This table reports the density of states near the Fermi level, maximum atomic spin moment and degree of spin polarisation near the Fermi level of 19 crystals of four elements, calculated with LDA using SIESTA. The geometries used here come from an earlier relaxation with r2SCAN. As for the mean atomic mass, it is fixed by the formula and does not depend on the calculations.

| crystal | structure | DOS within 0.2 eV of the Fermi level (states/eV per atom) | mean atomic mass (u) | max. spin moment of an atom (μB) | degree of spin polarisation (%) |
|---|---|---|---|---|---|
| Ba2TaFeO6 | P4/mmm | 0.245 | 61 | 3.333 | 50 |
| In2CuSnO6 | P-6m2 | 0.249 | 51 | 0.560 | 56 |
| TiVPb2O6 | P4/mmm | 0.260 | 61 | 0.649 | 48 |
| Ba2NbFeO6 | P4/mmm | 0.262 | 52 | 3.319 | 43 |
| Ca2TaFeO6 | P4/mmm | 0.279 | 41 | 2.927 | 49 |
| TaFePb2O6 | P4/mmm | 0.312 | 75 | 3.193 | 49 |
| Sr2CrGeO6 | Fm-3m | 0.370 | 40 | 1.879 | 100 |
| ZnCuSn2O6 | R3 | 0.409 | 46 | 0.588 | 99 |
| Sr2CrSnO6 | Fm-3m | 0.426 | 44 | 1.858 | 100 |
| HfNb2CrC4 | R3m | 0.461 | 58 | 1.592 | 21 |
| Nb2CrCN2 | Imm2 | 0.485 | 46 | 2.165 | 22 |
| Al2Ni2Cu3Ag3 | Pm | 0.568 | 69 | 0.162 | 12 |
| HfCoCu2Se4 | I-42m | 0.584 | 85 | 2.105 | 97 |
| Hf2Cr3CN4 | R-3m | 0.607 | 58 | 2.534 | 51 |
| HfFe2PbO6 | R32 | 0.625 | 59 | 3.100 | 43 |
| Fe5Ni2Pd2Pt | P4mm | 0.807 | 80 | 2.869 | 59 |
| CoNiPd4Sn2 | Pmmm | 0.865 | 98 | 1.123 | 79 |
| MnFeCo2Ni4 | Pmm2 | 1.098 | 58 | 3.044 | 11 |
| Al2Co3Ni2Cu3 | Pm | 1.230 | 54 | 1.613 | 62 |

No clear relation between the maximum atomic spin moment and the degree of spin polarisation near the Fermi level is apparent in this table.